Computed shear modulus and bulk modulus for a set of crystals that contain hafnium

Calculations with MACE-MPA-0 in MACE 0.3.16 supply the shear modulus and bulk modulus of the 17 crystals that contain hafnium gathered in the following table.

| crystal | shear modulus (GPa) | bulk modulus (GPa) |
|---|---|---|
| HfMnCu2S4 (I-42m) | 18 | 70 |
| CaMgHf2P4 (P4/mmm) | 59 | 95 |
| Zr3Hf4Sn (Pmm2) | 36 | 98 |
| ZrHf2VO8 (Pmm2) | 23 | 113 |
| CaHfTiPbO6 (Pm) | 47 | 120 |
| Zr2HfNiSi4 (Pm) | 54 | 129 |
| Ba4Zr2HfSnO12 (P4/mmm) | 87 | 147 |
| HfTiSi4 (Amm2) | 108 | 150 |
| SrCaHf2O6 (P4/mmm) | 89 | 167 |
| HfNbNO3 (P2_1) | 80 | 171 |
| Hf2GeSnO8 (Immm) | 94 | 185 |
| HfGeSn2O8 (Pmmm) | 92 | 187 |
| ZrHfAl4C5 (R3m) | 112 | 194 |
| HfO2 (rutile) | 103 | 211 |
| Hf2Mo2CN3 (P3m1) | 111 | 263 |
| Zr4HfWN6 (Pm) | 115 | 266 |
| HfMo3N4 (P2/m) | 161 | 346 |

In general, a higher bulk modulus goes together with a higher shear modulus, though not in every case. For HfGeSn2O8, the bulk modulus of 187 GPa exceeds the 150 GPa of HfTiSi4, yet its shear modulus is lower, 92 GPa against 108 GPa, contrary to the trend. A further exception is found for ZrHf2VO8 and CaMgHf2P4. ZrHf2VO8 has the higher bulk modulus (113 GPa against 95 GPa), yet its shear modulus of 23 GPa is lower than the 59 GPa of CaMgHf2P4. Across the table, the shear modulus is highest for HfMo3N4 (161 GPa) and lowest for HfMnCu2S4 (18 GPa).